The Fermi velocity and net spin moment per atom reported here for 12 crystals that contain nickel are calculated values. I obtained them with r2SCAN+rVV10, as implemented in VASP 6.6.1, and list them in the table.

```
crystal             mean Fermi velocity (×10⁵ m/s)  net moment per atom (μB)
FeCo2Ni (C2/m)                                3.49                       1.8
FeCoNi2 (Heusler)                             3.92                       1.6
Ni3Pd (R-3m)                                  3.13                       0.7
ZnNi3 (Cu3Au type)                            3.40                       0.4
FeNi2Pt (Pmmm)                                3.53                       1.2
FeNi (P4/mmm)                                 5.37                       1.8
FeNiSe2 (P-4m2)                               2.91                       0.8
YNi3 (Cu3Au type)                             2.77                       0.1
GaNi3 (Cu3Au type)                            3.05                       0.2
FeNi (CsCl type)                              3.18                       1.9
FeNi3 (R-3m)                                  3.43                       1.2
Ni3Pt (Cu3Au type)                            2.50                       0.7
```

In this set, the net spin moment per atom is largest for FeNi (CsCl type) and smallest for YNi3, at 1.9 μB and 0.1 μB respectively. I observe a general tendency for the Fermi velocity to be higher in crystals whose net spin moment per atom is larger, with some exceptions. I find a departure from this tendency in FeNi (CsCl type) and FeNi2Pt. The net spin moment per atom is 1.9 μB for FeNi (CsCl type) and 1.2 μB for FeNi2Pt, so it is larger for FeNi (CsCl type), yet the Fermi velocity of FeNi (CsCl type), 3.18 ×10⁵ m/s, is lower than the 3.53 ×10⁵ m/s of FeNi2Pt. Splitting the table, the 7 crystals that contain iron average 1.5 μB in net spin moment per atom, while the others average 0.4 μB.